For 12 crystals of space group Pm, the table gives the density and density of states near the Fermi level as calculated in VASP at the PBE level. Volumes calculated with PBE are usually a little larger than measured ones. The densities are therefore slightly too low. Keep in mind that such calculations do not show whether a crystal can be made. Some of the crystals listed exist only on paper.

<table>
<tr><th>crystal</th><th>density (g/cm³)</th><th>DOS within 0.2 eV of the Fermi level (states/eV per atom)</th></tr>
<tr><td>TiTaPd2Si4</td><td>7.496</td><td>0.4</td></tr>
<tr><td>TaCo3Ni3Mo</td><td>10.990</td><td>0.7</td></tr>
<tr><td>CoIr3Si4</td><td>11.309</td><td>0.4</td></tr>
<tr><td>Zr2Mo2Si3Ge</td><td>6.486</td><td>0.8</td></tr>
<tr><td>Ni3PtSi2Sn2</td><td>8.926</td><td>0.3</td></tr>
<tr><td>PdPt3Si4</td><td>10.913</td><td>0.2</td></tr>
<tr><td>HfNiIr2Si4</td><td>10.315</td><td>0.5</td></tr>
<tr><td>ZrTa3Si4</td><td>9.726</td><td>0.5</td></tr>
<tr><td>HfV3Si4</td><td>6.450</td><td>0.8</td></tr>
<tr><td>MnFe3B4</td><td>6.844</td><td>0.6</td></tr>
<tr><td>Ga4SbAs2N</td><td>5.418</td><td>0.1</td></tr>
<tr><td>AlCoAgAs</td><td>7.137</td><td>0.6</td></tr>
</table>

The density ranges from 5.418 g/cm³ for Ga4SbAs2N to 11.309 g/cm³ for CoIr3Si4. Sorting the rows by density leaves the density of states near the Fermi level without any recognisable pattern. With a density of 10.990 g/cm³ for TaCo3Ni3Mo and 10.913 g/cm³ for PdPt3Si4, the two are close, yet their densities of states near the Fermi level differ: 0.7 states/eV per atom against 0.2 states/eV per atom.